Net spin moment per atom, density of states near the Fermi level and degree of spin polarisation near the Fermi level across crystals of three elements

The table lists 14 crystals of three elements with their net spin moment per atom, density of states near the Fermi level and degree of spin polarisation near the Fermi level. All values come from PBEsol calculations run in VASP.

| crystal | structure | net moment per atom (μB) | DOS within 0.2 eV of the Fermi level (states/eV per atom) | degree of spin polarisation (%) |
|---|---|---|---|---|
| V2FeSi | Heusler | 0.415 | 1.18 | 7.78 |
| CrInF5 | Immm | 0.571 | 0.16 | 99.93 |
| CoCuPd | P-3m1 | 0.625 | 0.94 | 62.08 |
| MnNi3Pt4 | P4mm | 0.729 | 1.45 | 17.99 |
| CoNi6Pd | Pmm2 | 0.743 | 1.59 | 78.24 |
| CrAgTe2 | P-3m1 | 0.772 | 0.29 | 60.85 |
| KFeF3 | I4/mcm | 0.800 | 0.79 | 100.00 |
| Cr2CoSe4 | C2/m | 0.984 | 0.51 | 29.30 |
| Mn3Ga2Fe3 | Amm2 | 1.173 | 0.90 | 30.59 |
| Fe2Ni3Ru | P4/mmm | 1.175 | 0.94 | 17.35 |
| Fe2Ni2N | P4/mmm | 1.183 | 0.99 | 59.21 |
| Co3Ni2Rh | Amm2 | 1.214 | 0.92 | 55.94 |
| Sm2CuS4 | I4/mmm | 1.468 | 2.51 | 89.45 |
| FeCoNi | Imm2 | 1.583 | 1.14 | 68.13 |

Sm2CuS4 has the highest density of states near the Fermi level here, 2.51 states/eV per atom. CrInF5 has the lowest, 0.16 states/eV per atom. Now compare the density of states near the Fermi level with the net spin moment per atom. In this table there is no clear relation between them.